Calculations with SevenNet-l3i5+D3(BJ) in SevenNet were carried out for 9 point defects in crystals that contain hafnium, and the resulting defect formation energy and maximum shift of a host atom are collected below.

```
crystal    crystal structure                                                                    defect  defect formation energy (eV)  max. shift of a host atom (Å)
Hf2Se3S                 P3m1                       Hf vacancy (next to 3 S and 3 Se), cell of 23 atoms                          6.61                          1.184
Hf3Si3N8                  R3                                              Si vacancy, cell of 27 atoms                          6.97                          1.069
ZrHfS4                  P2/m                                              Zr vacancy, cell of 23 atoms                          7.19                          1.002
HfSeS                      –                                       Se vacancy, sheet, cell of 35 atoms                          2.22                          0.346
ZrHfTi2O8                 Cm                                 O vacancy (site 2 of 8), cell of 35 atoms                          5.47                          0.290
HfO2                P4_2/nmc  Hf interstitial, +3% biaxial strain in the (001) plane, cell of 25 atoms                         14.99                          0.272
ZrHfSn2S8               P3m1                                          H interstitial, cell of 37 atoms                          0.28                          0.227
ZrHf2TiO8              P-42m                                         Ti interstitial, cell of 25 atoms                          2.01                          0.151
ZrHf3O8                 Pmmm                                 O vacancy (site 1 of 4), cell of 23 atoms                          7.01                          0.053
```

A clear connection between the maximum shift of a host atom and the defect formation energy is not apparent in these data. Of the crystals listed, the Hf vacancy in Hf2Se3S has the largest maximum shift of a host atom, at 1.184 Å, and the O vacancy in ZrHf3O8 the smallest, at 0.053 Å. If the table is divided, the 4 crystals that contain oxygen give a mean maximum shift of a host atom of 0.192 Å, and the others give 0.766 Å.

The defects considered are neutral, and the energies refer to atoms exchanged with the pure elements.